# A table of mean nearest-neighbour distance and density of states near the Fermi level for films that contain gold

In this example we consider 10 films that contain gold. For each of them the mean nearest-neighbour distance and density of states near the Fermi level were calculated at the PBEsol level using Quantum ESPRESSO, and the results are collected in the following table.

| crystal | crystal structure | film | mean nearest-neighbour distance (Å) | DOS within 0.2 eV of the Fermi level (states/eV per atom) |
|---|---|---|---|---|
| Nb3Au2(001) | – | 8 Å, Au at the surface | 2.817 | 1.1 |
| AuPt2(111) | – | 7 Å, Pt at the surface | 2.803 | 1.5 |
| AuRhPb4(100) | I422 | 10.4 Å | 2.815 | 0.5 |
| Au4Pd(001) | C2/m | 12.0 Å | 2.776 | 0.4 |
| Zr4AuP(101) | P4/mcc | 6.2 Å | 2.657 | 1.2 |
| CuAu3Sn4(100) | C2/m | 16.1 Å | 2.666 | 0.4 |
| LaAu(010) | Cmcm | 17.0 Å | 3.092 | 0.9 |
| Ti2CuAu(110) | P4mm | 6.8 Å | 2.595 | 1.0 |
| In2Ni3Au(100) | I4mm | 3.9 Å | 2.448 | 1.0 |
| ZnAu(10-10) | NiAs type | 6.8 Å | 2.540 | 0.3 |

In this table, density of states near the Fermi level and mean nearest-neighbour distance show no clear relation to each other. The mean nearest-neighbour distance ranges from 2.448 Å for In2Ni3Au(100) to 3.092 Å for LaAu(010).